### Results for formation energy, density, volume per atom and density of states at the Fermi level of crystals that contain aluminium

For 6 crystals that contain aluminium, the formation energy, density, volume per atom and density of states at the Fermi level were calculated with LDA in Quantum ESPRESSO, and the results are collected in the following table.

```
crystal    structure  formation energy (eV/atom)  density (g/cm³)  volume per atom (Å³)  DOS at the Fermi level (states/eV per atom)
AlW3           Fm-3m                        0.15           15.965                 15.04                                        0.826
AlW             Cmme                        0.09           11.499                 15.22                                        0.587
La2AlRuO6     P4/mmm                       −3.05            7.484                 11.14                                        0.369
La2AlFeO6     P4/mmm                       −3.23            7.244                 10.47                                        0.232
La2MnAlO6     P4/mmm                       −3.32            7.124                 10.62                                        0.311
Y6AlPbC2      P4/mmm                       −0.58            5.936                 22.15                                        0.315
```

Among the crystals listed, AlW3 has the highest density of states at the Fermi level, at 0.826 states/eV per atom, whereas the lowest density of states at the Fermi level, 0.232 states/eV per atom, belongs to La2AlFeO6. Crystals with a higher density of states at the Fermi level tend to have a higher formation energy as well. Comparison of La2AlRuO6 with Y6AlPbC2 shows a departure from this pattern. The density of states at the Fermi level of La2AlRuO6 is higher (0.369 states/eV per atom compared with 0.315 states/eV per atom), whereas its formation energy is lower (−3.05 eV/atom compared with −0.58 eV/atom). A mean density of states at the Fermi level of 0.304 states/eV per atom is obtained for the 3 crystals that contain lanthanum, as compared with 0.576 states/eV per atom for the others.